**Computed substitution energy and distance to the site's neighbours of vanadium-doped crystals that contain nitrogen**

This table lists the substitution energy and distance to the site's neighbours of 11 vanadium-doped crystals that contain nitrogen. All values were calculated with PET-OMAD-S in UPET 0.3.1.

```
crystal   crystal structure                            defect  substitution energy (eV)  mean distance to neighbours (Å)
HfTiCN                I-4m2         V-doped, cell of 32 atoms                      1.55                             2.21
ZrTiTe2N                  –  V-doped, sheet, cell of 35 atoms                      1.53                             2.15
ZrHfN2               P4/mmm         V-doped, cell of 32 atoms                      2.18                             2.25
NbMoN2                P-6m2         V-doped, cell of 36 atoms                     −1.84                             2.12
MoN                P6_3/mmc         V-doped, cell of 32 atoms                     −1.87                             2.08
Ti2CN                  R-3m         V-doped, cell of 28 atoms                      1.24                             2.10
WN                   P6_3mc         V-doped, cell of 32 atoms                     −1.93                             2.14
Zr2HfCN2               P3m1         V-doped, cell of 24 atoms                      1.99                             2.23
YNbN2              P6_3/mmc         V-doped, cell of 32 atoms                      1.17                             2.19
TiNb3N4                Imm2         V-doped, cell of 32 atoms                      0.95                             2.15
Ta3CN2                P-6m2         V-doped, cell of 24 atoms                      0.38                             2.16
```

Crystals with a larger distance to the site's neighbours tend to have a higher substitution energy as well. Take V-doped Ta3CN2 and V-doped Ti2CN. The distance to the site's neighbours of V-doped Ta3CN2 is larger, 2.16 Å against 2.10 Å. But its substitution energy is lower, 0.38 eV against 1.24 eV. V-doped ZrHfN2 has the highest substitution energy in the table, at 2.18 eV. V-doped WN has the lowest substitution energy, at −1.93 eV. Among the crystals that contain hafnium, 3 in all, the mean substitution energy is 1.91 eV. Among the others it is −0.05 eV. A note on the defects: they carry no charge, and their energies assume atoms are exchanged with the pure elements.